### The ionisation energy, band gap, surface energy and electron affinity of films with (010) faces

For this report I calculated the ionisation energy, band gap, surface energy and electron affinity of 10 films with (010) faces with PBE, using GPAW 26.7.0, and the results are collected in the table.

| crystal | crystal structure | film | ionisation energy (eV) | band gap (eV) | surface energy (J/m²) | electron affinity (eV) |
|---|---|---|---|---|---|---|
| Zn6Se5S(010) | Cm | 12.1 Å | 5.76 | 1.74 | 0.32 | 4.0 |
| Mg4Te3Se(010) | Cm | 9.0 Å | 5.91 | 2.56 | 0.29 | 3.4 |
| Zn3CdHg2Se6(010) | Cm | 6.3 Å | 5.65 | 1.29 | 0.21 | 4.4 |
| MgSiN2(010) | Pna2_1 | 13.0 Å | 5.47 | 2.97 | 1.91 | 2.5 |
| ZrTiO4(010) | P2_12_12 | 10.3 Å | 6.71 | 2.93 | 0.99 | 3.8 |
| TlAgTe(010) | Pnma | 7.4 Å | 4.66 | 0.94 | 0.19 | 3.7 |
| Zn4Te2SeS(010) | Cm | 4.2 Å | 5.68 | 2.48 | 0.19 | 3.2 |
| Ge2Sn2Te3Se(010) | Cm | 4.3 Å | 4.63 | 0.73 | 0.16 | 3.9 |
| AlGa4As5(010) | Cm | 8.2 Å | 5.06 | 1.11 | 0.58 | 4.0 |
| Zn2BeTeS2(010) | Imm2 | 3.9 Å | 4.71 | 1.86 | 0.26 | 2.8 |

In general I found that a higher ionisation energy goes together with a larger band gap, but not in every case. I noticed at least one case that does not fit. With 5.76 eV, the ionisation energy of Zn6Se5S(010) is higher than the 5.47 eV of MgSiN2(010), but the band gap of Zn6Se5S(010) is smaller, at 1.74 eV against 2.97 eV. At the top of the range for ionisation energy is ZrTiO4(010) with 6.71 eV, and at the bottom is Ge2Sn2Te3Se(010) with 4.63 eV.